## Shear modulus, minimum optical phonon frequency and mean nearest-neighbour distance of crystals of space group I-4m2

Listed below are 16 crystals of space group I-4m2 with their shear modulus, minimum optical phonon frequency and mean nearest-neighbour distance, as obtained from LDA calculations in GPAW.

| crystal | shear modulus (GPa) | min. optical phonon at Γ (cm⁻¹) | mean nearest-neighbour distance (Å) |
|---|---|---|---|
| MgHg2Te3 | 13.9 | 23.08 | 2.77 |
| MgCd2Te2S | 14.5 | 37.70 | 2.63 |
| ZnHg2Te3 | 17.7 | 23.76 | 2.69 |
| BeCd2Se3 | 22.8 | 40.08 | 2.42 |
| BeCd2Te2S | 22.8 | 47.82 | 2.47 |
| MgZn2Se3 | 24.1 | 62.37 | 2.44 |
| GaIn2SbAs2 | 27.9 | 40.44 | 2.57 |
| Al3Sb2As | 33.0 | 62.40 | 2.55 |
| Al2GaSbAs2 | 37.3 | 65.30 | 2.49 |
| Si2Ge3Sn | 48.1 | 59.74 | 2.44 |
| AlGa2AsP2 | 48.1 | 81.48 | 2.37 |
| ScTaO4 | 57.2 | 110.98 | 1.97 |
| AlGa2P2N | 57.5 | 107.56 | 2.18 |
| HfGeO4 | 62.5 | 149.71 | 1.92 |
| GaB2SbAs2 | 75.5 | 86.54 | 2.19 |
| TiSi2C3 | 83.7 | 212.15 | 1.90 |

Crystals with a higher shear modulus tend to have a higher minimum optical phonon frequency as well. An exception to this tendency is Si2Ge3Sn: its shear modulus is higher than that of Al3Sb2As (48.1 GPa against 33.0 GPa), yet its minimum optical phonon frequency is lower (59.74 cm⁻¹ against 62.40 cm⁻¹). Averaged over the 4 crystals that contain tellurium, the shear modulus is 17.2 GPa. For the other crystals the average is 48.1 GPa. Of all entries, TiSi2C3 has the highest shear modulus, at 83.7 GPa, and MgHg2Te3 the lowest, at 13.9 GPa. The ability to make all of these crystals is not demonstrated by the calculations. Some exist only on paper.